This table holds surface energy and work function of 13 films with (100) faces. Each value is a PBEsol result from ABINIT.

```
crystal       crystal structure    film  surface energy (J/m²)  work function (eV)
WMo2(100)                  Fmmm   7.8 Å                   3.90                4.18
W2Mo5(100)                 C2/m  14.0 Å                   3.68                4.21
ReMo2(100)                 Fmmm   7.8 Å                   3.55                4.16
WMoSi4(100)                C2/m   8.1 Å                   2.58                4.61
TiSi2(100)                 Fddd   3.6 Å                   2.20                3.95
ZrTiSi2(100)             Pmn2_1   5.5 Å                   2.07                3.93
Al4RuOs(100)               C2/m  12.5 Å                   1.96                3.10
PtSi(100)                  Pnma  11.2 Å                   1.76                5.05
Al4Ag3(100)                C2/m  11.4 Å                   1.14                4.17
NbVO4(100)                I-4m2   5.8 Å                   0.83                3.97
Ga5SbP4(100)              I-4m2   5.9 Å                   0.80                4.79
InBi(100)                P4/nmm   9.8 Å                   0.49                4.02
TeSe(100)                    C2  11.1 Å                   0.45                5.24
```

Of all entries, TeSe(100) shows the largest work function (5.24 eV) and Al4RuOs(100) the smallest (3.10 eV). No clear link between work function and surface energy appears here. Nearly equal work function (4.16 eV for ReMo2(100), 4.17 eV for Al4Ag3(100)) comes here with clearly different surface energy, 3.55 J/m² against 1.14 J/m².